Below are 11 crystals that contain platinum. Their minimum optical phonon frequency, density of states near the Fermi level and maximum zone-centre phonon frequency without LO shift come from calculations with PBE in SIESTA.

| crystal | min. optical phonon at Γ (cm⁻¹) | DOS within 0.2 eV of the Fermi level (states/eV per atom) | max. phonon at Γ, no LO shift (cm⁻¹) |
|---|---|---|---|
| ScPt3 (Cu3Au type) | 112 | 0.7 | 215.45 |
| YPt3 (Cu3Au type) | 113 | 0.7 | 195.37 |
| Ca3CdPt3Pb (R-3m) | -87 | 0.5 | 269.65 |
| BaInPt (P-6m2) | 48 | 0.8 | 150.08 |
| AlPt (P2_13) | 88 | 0.2 | 332.10 |
| LiMgPtSn (F-43m) | 115 | 0.3 | 342.43 |
| CdPt3 (Cu3Au type) | 108 | 1.0 | 184.20 |
| Co3PtSi4 (R3) | 115 | 0.4 | 403.27 |
| ZnGa2Pt (P-3m1) | 91 | 0.4 | 239.41 |
| CoPtSi2 (Pmc2_1) | 88 | 0.3 | 425.33 |
| FeNiPdPt (Pmmm) | 111 | 0.8 | 229.96 |

In most cases, a higher maximum zone-centre phonon frequency without LO shift goes with a lower density of states near the Fermi level. There may be exceptions. An exception is Co3PtSi4. Its maximum zone-centre phonon frequency without LO shift is higher than that of AlPt, at 403.27 cm⁻¹ against 332.10 cm⁻¹. Its density of states near the Fermi level is higher, though, at 0.4 states/eV per atom against 0.2 states/eV per atom.

One more exception is FeNiPdPt compared with YPt3. Its maximum zone-centre phonon frequency without LO shift is higher, 229.96 cm⁻¹ against 195.37 cm⁻¹. Its density of states near the Fermi level is higher, 0.8 states/eV per atom against 0.7 states/eV per atom. The highest density of states near the Fermi level belongs to CdPt3, with 1.0 states/eV per atom. The lowest density of states near the Fermi level belongs to AlPt, with 0.2 states/eV per atom. We write imaginary phonon frequencies as negative numbers in the table. Such a frequency means that the structure is not stable in this form.